Films that contain aluminium: work function and density of states near the Fermi level

Listed are 18 films that contain aluminium with their work function and density of states near the Fermi level, as calculated with HSE06 in the unnamed code. The calculations use structures relaxed earlier with PBEsol.

\begin{tabular}{lrrrr}
\hline
crystal & crystal structure & film & work function (eV) & DOS within 0.2 eV of the Fermi level (states/eV per atom) \\
\hline
Mn2Al3B10(10-11) & – & 10 Å, Mn at the surface & 4.32 & 0.12 \\
Ti2Al3B10(10-11) & – & 10 Å, Ti at the surface & 4.33 & 0.23 \\
ZnAl5Pd6(110) & – & 10 Å, Zn at the surface & 4.19 & 0.24 \\
MnAl2Si(10-10) & P6\_3/mmc & 3.4 Å & 3.37 & 0.27 \\
Al3NiPt2(311) & – & 7 Å, Ni at the surface & 4.08 & 0.29 \\
Al4GaCo5(110) & P4/mmm & 8.0 Å & 4.71 & 0.32 \\
AlPd(110) & – & 10 Å, Al at the surface & 4.58 & 0.36 \\
Al2GaCo3(110) & P4/mmm & 6.0 Å & 4.70 & 0.37 \\
AlW2Ge3(101) & – & 12 Å, Al at the surface & 4.44 & 0.41 \\
Al2Pt(311) & – & 7 Å, Al at the surface & 4.49 & 0.43 \\
Ta18Al19Si2(10-11) & – & 13 Å, Si at the surface & 3.92 & 0.44 \\
Ta18Al19Ga2(10-11) & – & 13 Å, Ga at the surface & 3.95 & 0.44 \\
Ta18Al19Ge2(10-11) & – & 13 Å, Ge at the surface & 3.91 & 0.46 \\
Ta6Al7(10-11) & – & 13 Å, Al at the surface & 3.99 & 0.47 \\
TiTaAl2Ag4(110) & – & 8 Å, Ta at the surface & 4.47 & 0.48 \\
Ti4Al3(0001) & – & 11 Å, Al at the surface & 4.31 & 0.56 \\
TiNbAl2Ag4(110) & – & 8 Å, Nb at the surface & 4.32 & 0.59 \\
AlPd8(001) & – & 8 Å, Al at the surface & 4.97 & 0.69 \\
\hline
\end{tabular}

The largest work function, 4.97 eV, belongs to AlPd8(001), the smallest, 3.37 eV, to MnAl2Si(10-10). Across the table, work function does not follow density of states near the Fermi level in any evident way. For the 3 crystals that contain palladium, the mean work function is 4.58 eV, against 4.22 eV for the others.